## A comparison of minimum direct gaps among crystals of four elements

For 10 crystals of four elements, the minimum direct gaps were calculated with HSE06@PBE using GPAW, and the results are collected in the following table. Structural relaxation had been carried out with PBE before the properties were calculated. Of the quantities in the table, the mean atomic mass is the one that follows from the formula rather than from a calculation.

```
crystal      structure  mean atomic mass (u)  minimum direct gap (eV)
HfSiGe2O8           C2                  40.0                     6.07
CaSnB2O6           R-3                  27.6                     5.89
KLaZr2O6         Fm-3m                  45.6                     4.67
Li2SbOF5          P3_1                  27.4                     4.48
CaAl4PbSe8        P422                  70.5                     3.49
Al2Ga5InN8          Cm                  39.3                     2.82
Ca4BiPO           I4mm                  59.5                     2.08
AlGa2SbP2           Cm                  58.4                     1.52
Ba2Hf2N3Cl3      P-4m2                  78.0                     1.45
Mg3Hg3Se5S          Cm                  91.8                     1.12
```

The two ends of the range in minimum direct gap are marked by HfSiGe2O8, with 6.07 eV, and by Mg3Hg3Se5S, with 1.12 eV. In these crystals, a larger minimum direct gap generally goes along with a lower mean atomic mass. Comparing HfSiGe2O8 with Li2SbOF5 shows a departure from the tendency: HfSiGe2O8 has the larger minimum direct gap (6.07 eV versus 4.48 eV) but the higher mean atomic mass (40.0 u versus 27.4 u). For the 5 crystals that contain oxygen, the minimum direct gap averages 4.64 eV. The remaining entries average 2.08 eV.